Point defects in crystals that contain silicon, maximum shift of a host atom and outward shift of the neighbours from calculation

We report calculated maximum shift of a host atom and outward shift of the neighbours for 12 point defects in crystals that contain silicon. Calculations used PET-OMat-S in UPET 0.3.1.

| crystal | crystal structure | defect | max. shift of a host atom (Å) | mean outward shift of neighbours (Å) |
|---|---|---|---|---|
| Si7Sn | I-42m | Sn vacancy, cell of 31 atoms | 0.703 | 0.70 |
| Si7C | Amm2 | Si vacancy (site 3 of 5), cell of 31 atoms | 0.615 | 0.61 |
| Si10GeC | Cm | C vacancy, cell of 47 atoms | 0.496 | -0.06 |
| Si2Ge3Sn | P3m1 | Si vacancy (site 2 of 2), cell of 23 atoms | 0.400 | -0.20 |
| ZnSiN2 | P3m1 | N vacancy (next to 1 Si), cell of 35 atoms | 0.232 | 0.00 |
| Si2GeSn | P3m1 | Si-on-Sn antisite, cell of 36 atoms | 0.181 | -0.18 |
| TiSi2 | Cmcm | Ti vacancy, cell of 29 atoms | 0.169 | -0.09 |
| Zr4Co7Si6 | Im-3m | Si-on-Co antisite (6-fold site), cell of 34 atoms | 0.089 | 0.09 |
| NiRuSi2 | Pmn2_1 | Ru-on-Ni antisite, cell of 32 atoms | 0.083 | 0.01 |
| Si2GeN4 | Pm | N vacancy (site 5 of 8), cell of 27 atoms | 0.061 | 0.00 |
| SiGe2 | C2/m | Ge-on-Si antisite (next to 2 Ge and 2 Si), cell of 36 atoms | 0.046 | 0.04 |
| SiGe | Imm2 | Si-on-Ge antisite (site 4 of 5), cell of 50 atoms | 0.041 | -0.04 |

The Sn vacancy in Si7Sn has the largest outward shift of the neighbours in the table (0.70 Å), and the Si vacancy in Si2Ge3Sn has the smallest outward shift of the neighbours (-0.20 Å). The data give no consistent trend linking maximum shift of a host atom to outward shift of the neighbours. The 6 crystals that contain germanium have a mean outward shift of the neighbours of -0.07 Å, against 0.22 Å for the remainder.